# Table of volume per atom, band gap and formation energy for crystals with the cubic perovskite structure

Below are 7 crystals with the cubic perovskite structure. For each, the volume per atom, band gap and formation energy were calculated. The calculations used MS-B86bl in VASP 6.6.1.

| crystal | volume per atom (Å³) | band gap (eV) | formation energy (eV/atom) |
|---|---|---|---|
| CsCdF3 | 19.3 | 3.6 | -2.30 |
| RbCdF3 | 18.5 | 3.6 | -2.30 |
| KCdF3 | 18.1 | 3.5 | -2.29 |
| NaCdF3 | 17.6 | 3.1 | -2.13 |
| BaPbO3 | 16.4 | 0.0 | -1.56 |
| BaRuO3 | 13.2 | 0.0 | -1.66 |
| BaNbO3 | 13.9 | 0.0 | -2.75 |

In most pairs of crystals, the one with the larger volume per atom also has the larger band gap.